Calculated net spin moment per atom and band gap on the k-point mesh of crystals that contain strontium

This table lists the net spin moment per atom and band gap on the k-point mesh of 13 crystals that contain strontium, calculated with r2SCAN in VASP. For the structures, we relied on a prior relaxation with PBE+U. Zero stands for any gap under 0.1 eV. No calculation is needed for the mean atomic mass, since the formula fixes it.

```
crystal       structure  net moment per atom (μB)  mean atomic mass (u)  gap on the k-point mesh (eV)
SrMn3Cr4O12        Im-3                     1.150                 32.62                           0.0
Sr2LuMn3O7         Pmmm                     0.965                 48.23                           0.0
NaSrCrO3           Cmce                     0.500                 35.10                           0.7
Sr4Ni9O17            C2                     0.467                 38.36                           0.0
Sr3VMnO6           R-3c                     0.364                 42.25                           0.2
Sr3Ni2O5             Cm                     0.199                 46.02                           0.0
Sr4ZrMn3O12        Cmmm                     0.154                 39.93                           0.0
Ba2Sr3Cr5O15       P4mm                     0.128                 41.50                           0.0
BaSr2V2O8          R-3m                     0.001                 41.73                           3.8
Sr3MnO5          I4/mcm                     0.000                 44.20                           1.1
Sr2Ti4Cr2O13       C2/m                     0.000                 32.32                           1.8
Sr2Fe2GeO7         P2_1                     0.000                 39.30                           2.3
Sr4Cr6MoO16          C2                     0.000                 37.57                           0.6
```

In most cases, the crystals with a larger band gap on the k-point mesh show a smaller net spin moment per atom. NaSrCrO3 and Ba2Sr3Cr5O15 go against the trend. With 0.7 eV against 0.0 eV, NaSrCrO3 has the larger band gap on the k-point mesh, yet its net spin moment per atom of 0.500 μB is larger than the 0.128 μB of Ba2Sr3Cr5O15. BaSr2V2O8 and Sr3MnO5 also go against the trend. BaSr2V2O8 has the larger band gap on the k-point mesh (3.8 eV against 1.1 eV), yet its net spin moment per atom is larger (0.001 μB against 0.000 μB). The 5 crystals that contain manganese have a mean net spin moment per atom of 0.527 μB, the others one of 0.162 μB.